The table lists ionisation energy and electron affinity for 12 films with (100) faces. All values were calculated with PBE in GPAW 26.7.0.

| crystal | crystal structure | film | ionisation energy (eV) | electron affinity (eV) |
|---|---|---|---|---|
| HfGeO4(100) | Cmmm | 6.5 Å | 7.998 | 6.4 |
| Ti2SO3(100) | – | 9 Å, S at the surface | 6.273 | 6.1 |
| HfSnO4(100) | Cmmm | 6.8 Å | 7.678 | 6.0 |
| TiO2(100) | I4_1/amd | 5.7 Å | 6.896 | 4.7 |
| In2Se3(100) | Imm2 | 4.2 Å | 5.818 | 4.1 |
| Pb3SeS2(100) | C2/m | 19.3 Å | 4.483 | 4.0 |
| SrTiO3(100) | I4/mcm | 11.1 Å | 6.183 | 3.7 |
| SiGe(100) | Pmma | 11.9 Å, H-capped | 4.521 | 3.5 |
| Na2ZnSnSb2(100) | – | 9 Å, Sn at the surface | 3.676 | 3.4 |
| GeTe(100) | Pnma | 6.0 Å | 4.200 | 3.4 |
| Li3AgBrCl3(100) | I4mm | 10.3 Å | 5.875 | 3.2 |
| Sr2MgB2O6(100) | C2/m | 4.0 Å | 4.070 | 1.5 |

Sorted by electron affinity, the crystals show a mostly rising ionisation energy. A crystal with a larger electron affinity usually has a higher ionisation energy. Pb3SeS2(100) does not follow this. Its electron affinity is larger than that of Li3AgBrCl3(100), 4.0 eV against 3.2 eV. Yet its ionisation energy is lower: 4.483 eV against 5.875 eV. The electron affinity is largest for HfGeO4(100) (6.4 eV) and smallest for Sr2MgB2O6(100) (1.5 eV).